Here I collect 11 crystals of space group P2_1/c together with their shear modulus, mean nearest-neighbour distance and Poisson's ratio. All values come from my own SevenNet-l3i5 calculations in SevenNet.

| crystal | shear modulus (GPa) | mean nearest-neighbour distance (Å) | Poisson's ratio |
|---|---|---|---|
| HfNbO4 | 73.2 | 2.0805 | 0.35 |
| TaNbO4 | 72.6 | 2.0322 | 0.36 |
| Na2ZnTe2 | 7.5 | 2.8487 | 0.33 |
| ZnSnN2 | 48.5 | 2.0546 | 0.32 |
| Ba2Sb2O5 | 21.7 | 2.1441 | 0.22 |
| RbCOF3 | 4.4 | 1.6254 | 0.34 |
| LaYAl2O6 | 50.9 | 1.8659 | 0.29 |
| NbGaO4 | 83.8 | 2.0282 | 0.33 |
| ScTaO4 | 92.3 | 2.0073 | 0.30 |
| Ba2As2O5 | 19.4 | 2.0031 | 0.28 |
| ZrO2 | 79.9 | 2.1119 | 0.30 |

If we sort the table by mean nearest-neighbour distance, RbCOF3 comes at one end with 1.6254 Å and Na2ZnTe2 at the other with 2.8487 Å. If there is a connection between shear modulus and mean nearest-neighbour distance in these crystals, the table does not show it clearly.